## Young's modulus and formation energy for crystals of space group Pm that contain carbon

Listed: Young's modulus and formation energy of 17 crystals of space group Pm that contain carbon. All values were calculated with PET-OMat-S in UPET.

```
crystal      Young's modulus (GPa)  formation energy (eV/atom)
HfSi3Ge2C2                  162.35                        0.01
Ta7NbC2N2                   274.38                       −0.74
ZrSi3Ge2C2                  159.73                       −0.03
Si5Ge4Pb3C4                  76.35                        0.47
TiNb5CrWC4                  267.92                       −0.41
GeSn2C                       41.39                        0.49
Ta4Nb3MoC6                  309.65                       −0.53
Si3Ge8C                     118.63                        0.20
Ta2Nb2V2C5N                 274.07                       −0.21
Ta2NbCN2                    406.99                       −0.86
Ta3CrCN3                    504.25                       −0.85
Ta4NbMo3C6                  324.81                       −0.41
Si2Ge5C5                    240.68                        0.46
Al3Ga5C6                    235.80                        0.28
HfTiCN                      393.43                       −1.37
Si3Pb5C4                     38.05                        0.83
CrMo3CN3                    460.82                       −0.41
```

As a rule, the Young's modulus falls as the formation energy rises in this table. An exception is Si2Ge5C5: its formation energy is higher than that of ZrSi3Ge2C2 (0.46 eV/atom against −0.03 eV/atom), yet its Young's modulus is higher (240.68 GPa against 159.73 GPa). The Young's modulus of Ta3CrCN3, 504.25 GPa, is the highest Young's modulus in the table. At the other end stands Si3Pb5C4 with 38.05 GPa.